## Results on distance to the site's neighbours, maximum gap near the Fermi level and substitution energy for point defects in crystals that contain silicon

The following table gives calculated values for 19 point defects in crystals that contain silicon. The distance to the site's neighbours, maximum gap near the Fermi level and substitution energy were computed with PBEsol, and all runs were performed with the unnamed plane-wave code.

```json
[
  {"crystal": "SiO2", "crystal structure": "C222_1", "defect": "B-doped, cell of 36 atoms", "mean distance to neighbours (Å)": 1.453, "max. gap near the Fermi level (eV)": 5.3, "substitution energy (eV)": 4.1},
  {"crystal": "La2Si2O7", "crystal structure": "P2_1/m", "defect": "N-doped, cell of 44 atoms", "mean distance to neighbours (Å)": 1.714, "max. gap near the Fermi level (eV)": 3.6, "substitution energy (eV)": 5.6},
  {"crystal": "MnSi2O5", "crystal structure": "C2/c", "defect": "Al-doped, cell of 32 atoms", "mean distance to neighbours (Å)": 1.745, "max. gap near the Fermi level (eV)": 1.4, "substitution energy (eV)": 0.1},
  {"crystal": "ZrSiO4", "crystal structure": "I4_1/amd", "defect": "Ga-doped, cell of 36 atoms", "mean distance to neighbours (Å)": 1.797, "max. gap near the Fermi level (eV)": 4.6, "substitution energy (eV)": 6.0},
  {"crystal": "Al2SiGeO7", "crystal structure": "Cm", "defect": "Sb-doped, cell of 44 atoms", "mean distance to neighbours (Å)": 1.948, "max. gap near the Fermi level (eV)": 1.6, "substitution energy (eV)": 6.9},
  {"crystal": "SiGe3O8", "crystal structure": "C2/m", "defect": "Sb-doped, cell of 48 atoms", "mean distance to neighbours (Å)": 2.000, "max. gap near the Fermi level (eV)": 1.6, "substitution energy (eV)": 5.9},
  {"crystal": "SiC", "crystal structure": "zinc blende", "defect": "Pt-doped, cell of 32 atoms", "mean distance to neighbours (Å)": 2.045, "max. gap near the Fermi level (eV)": 1.0, "substitution energy (eV)": 4.9},
  {"crystal": "SiGeSnN4", "crystal structure": "Pm", "defect": "In-doped, cell of 28 atoms", "mean distance to neighbours (Å)": 2.063, "max. gap near the Fermi level (eV)": 1.6, "substitution energy (eV)": 1.5},
  {"crystal": "Mg2SiO4", "crystal structure": "P-3m1", "defect": "Bi-doped, cell of 42 atoms", "mean distance to neighbours (Å)": 2.103, "max. gap near the Fermi level (eV)": 2.9, "substitution energy (eV)": 7.7},
  {"crystal": "Si13Sn", "crystal structure": "R3", "defect": "B-doped, cell of 28 atoms", "mean distance to neighbours (Å)": 2.106, "max. gap near the Fermi level (eV)": 0.3, "substitution energy (eV)": 0.8},
  {"crystal": "Si3N4", "crystal structure": "P6_3/m", "defect": "S-doped, cell of 42 atoms", "mean distance to neighbours (Å)": 2.151, "max. gap near the Fermi level (eV)": 3.3, "substitution energy (eV)": 5.5},
  {"crystal": "ZrHfSiGeO8", "crystal structure": "I-4", "defect": "Ta-doped, cell of 48 atoms", "mean distance to neighbours (Å)": 2.161, "max. gap near the Fermi level (eV)": 3.7, "substitution energy (eV)": 3.5},
  {"crystal": "CdSiP2", "crystal structure": "I-42d", "defect": "Ni-doped, cell of 40 atoms", "mean distance to neighbours (Å)": 2.233, "max. gap near the Fermi level (eV)": 0.8, "substitution energy (eV)": 0.7},
  {"crystal": "ZnAg2SiO4", "crystal structure": "Pc", "defect": "Hg-doped, cell of 32 atoms", "mean distance to neighbours (Å)": 2.240, "max. gap near the Fermi level (eV)": 0.3, "substitution energy (eV)": 2.8},
  {"crystal": "MgCu2SiS4", "crystal structure": "Pmn2_1", "defect": "Ge-doped, cell of 32 atoms", "mean distance to neighbours (Å)": 2.243, "max. gap near the Fermi level (eV)": 1.4, "substitution energy (eV)": 0.9},
  {"crystal": "Ca2SiO4", "crystal structure": "I4/mmm", "defect": "Se-doped, cell of 35 atoms", "mean distance to neighbours (Å)": 2.309, "max. gap near the Fermi level (eV)": 3.8, "substitution energy (eV)": 7.5},
  {"crystal": "Si3Ge", "crystal structure": "P2/m", "defect": "P-doped, cell of 32 atoms", "mean distance to neighbours (Å)": 2.361, "max. gap near the Fermi level (eV)": 0.3, "substitution energy (eV)": 0.2},
  {"crystal": "Si9Sn", "crystal structure": "R3m", "defect": "As-doped, cell of 40 atoms", "mean distance to neighbours (Å)": 2.418, "max. gap near the Fermi level (eV)": 0.2, "substitution energy (eV)": -0.3},
  {"crystal": "Mg2Si2AsP3", "crystal structure": "C2", "defect": "Sb-doped, cell of 64 atoms", "mean distance to neighbours (Å)": 2.640, "max. gap near the Fermi level (eV)": 1.1, "substitution energy (eV)": 0.8}
]
```

On the whole, substitution energy and maximum gap near the Fermi level move in the same direction across the table, although individual crystals depart from this. One departure from the trend concerns Sb-doped Al2SiGeO7 and B-doped SiO2. With a substitution energy of 6.9 eV, Sb-doped Al2SiGeO7 lies above B-doped SiO2 at 4.1 eV, but its maximum gap near the Fermi level, 1.6 eV, is smaller than that of B-doped SiO2, 5.3 eV. For the 10 entries that contain oxygen, the mean maximum gap near the Fermi level amounts to 2.9 eV, as against 1.1 eV for the remainder. Ga-doped ZrSiO4 and Sb-doped SiGe3O8 have nearly the same substitution energy (6.0 eV and 5.9 eV) but clearly different values of maximum gap near the Fermi level (4.6 eV and 1.6 eV). The maximum gap near the Fermi level ranges from 0.2 eV for As-doped Si9Sn to 5.3 eV for B-doped SiO2.